This table contains minimum direct gaps of 10 crystals of space group P-4m2. The values come from LDA (VWN) calculations run in FLEUR. Structures used here come from an earlier relaxation with PBE. The mean atomic mass is not a calculated result. It follows from the chemical formula.

| crystal | mean atomic mass (u) | minimum direct gap (eV) |
|---|---|---|
| GaAlSb2 | 85.06 | 0.17 |
| ZnCdSe2 | 83.93 | 0.43 |
| ZnCdTe2 | 108.25 | 0.48 |
| GaAlAs2 | 61.64 | 0.65 |
| CdZnS2 | 60.48 | 1.10 |
| MgZnTe2 | 86.22 | 1.27 |
| GaAlP2 | 39.66 | 1.56 |
| LaTaO4 | 63.98 | 2.59 |
| YTaO4 | 55.64 | 2.71 |
| ZrHfO4 | 55.62 | 4.23 |

A higher mean atomic mass mostly goes with a smaller minimum direct gap in this table. ZnCdTe2 and GaAlSb2 do not follow this tendency. ZnCdTe2 has the higher mean atomic mass (108.25 u against 85.06 u), but its minimum direct gap is larger (0.48 eV against 0.17 eV). A second exception is MgZnTe2 against ZnCdSe2: the mean atomic mass of MgZnTe2 is higher (86.22 u against 83.93 u), yet its minimum direct gap is larger (1.27 eV against 0.43 eV). The largest minimum direct gap in the table belongs to ZrHfO4 (4.23 eV), the smallest to GaAlSb2 (0.17 eV). Replacing one element by the next member of its group lowers the minimum direct gap at each step: GaAlP2 1.56 eV, GaAlAs2 0.65 eV, GaAlSb2 0.17 eV.